We ran MACE-MPA-0 calculations in MACE 0.3.16 for 9 crystals that contain tungsten. The table gives the resulting Young's modulus, minimum optical phonon frequency and mean nearest-neighbour distance for each of them.

```
crystal     structure  Young's modulus (GPa)  min. optical phonon at Γ (cm⁻¹)  mean nearest-neighbour distance (Å)
TiNbCo8W2         R3m                  233.8                             69.8                               2.4636
Pt2WMo           Pmm2                  355.7                             81.3                               2.7264
W5Si9Ge          Fmm2                  477.5                             97.8                               2.6075
Co4WMo          F-43m                  265.3                             28.9                               2.4689
WMoO6          P2_1/m                  203.1                           -127.3                               1.8534
HfWSi4           P2/c                  271.7                             90.5                               2.5604
V5WN6            C2/m                  285.8                             91.7                               2.0710
W2MoSi4Ge2         Cm                  408.0                            109.6                               2.6171
Ti2CoCu3W2       I4mm                   81.6                             15.6                               2.5640
```

The minimum optical phonon frequency is highest for W2MoSi4Ge2 (109.6 cm⁻¹) and lowest for WMoO6 (-127.3 cm⁻¹). In most cases, the crystal with the higher Young's modulus also has the higher minimum optical phonon frequency. This does not hold for Pt2WMo and HfWSi4. The Young's modulus of Pt2WMo is higher (355.7 GPa against 271.7 GPa), but its minimum optical phonon frequency of 81.3 cm⁻¹ is lower than the 90.5 cm⁻¹ of HfWSi4. Averaged over the 3 crystals that contain silicon, the minimum optical phonon frequency is 99.3 cm⁻¹. For the remaining crystals the mean is 26.7 cm⁻¹. When a phonon frequency appears with a minus sign, read it as an imaginary frequency. The structure is then not stable in this form. Keep in mind that calculations like these don't show whether all of these crystals can actually be made. Some of them exist only on paper.